We calculated the elastic constant C11, density, Debye temperature and minimum direct gap of 18 crystals of three elements with PBEsol, using the unnamed plane-wave code. The results are summarized in the table.

```
crystal                    C11 (GPa)  density (g/cm³)  elastic Debye temperature (K)  minimum direct gap (eV)
Cd5HgTe6 (P3m1)                60.71             6.18                          153.4                     0.28
MgHgTe2 (R3m)                  61.13             5.88                          151.3                     0.25
BaHgO2 (R-3m)                  64.36             6.60                          159.6                     2.67
WPbS4 (I4_1/a)                 65.86             5.86                          162.3                     0.89
MgHgS2 (I-42d)                 69.51             5.03                          212.6                     1.24
ScCuSe2 (I-42d)                74.87             4.70                          160.3                     1.26
AlCuTe2 (I-42d)                80.15             5.35                          243.4                     1.14
Zn6TeSe5 (P3m1)                99.76             5.44                          260.4                     0.43
RbMgF3 (cubic perovskite)     126.56             4.13                          462.4                     7.31
LiAlO2 (P4_12_12)             134.82             2.62                          661.4                     4.63
CaWO4 (I4_1/a)                144.24             6.23                          325.1                     4.09
Al5InP6 (P31m)                144.38             2.85                          459.5                     2.08
TiPtGe (half-Heusler)         223.55            10.10                          325.8                     1.80
Ca2MgO3 (P-3m1)               225.43             3.48                          692.0                     4.37
Sr2SiO4 (I4/mmm)              229.88             5.35                          575.9                     4.56
MgPbO3 (R3c)                  234.91             7.66                          429.1                     1.04
MgSnO3 (R32)                  273.42             5.61                          557.5                     2.39
ScAl3O6 (R3)                  410.09             3.99                          864.7                     5.26
```

The elastic constant C11 ranges from 60.71 GPa for Cd5HgTe6 to 410.09 GPa for ScAl3O6. On the whole, the Debye temperature and the elastic constant C11 rise together: a higher Debye temperature mostly goes with a higher elastic constant C11.

Compare LiAlO2 with MgPbO3: the Debye temperature is 661.4 K for LiAlO2 and 429.1 K for MgPbO3, so LiAlO2 has the higher Debye temperature. Its elastic constant C11, however, is lower, 134.82 GPa against 234.91 GPa. The 8 crystals that contain oxygen have a mean elastic constant C11 of 214.64 GPa, while the others have a mean of 100.65 GPa.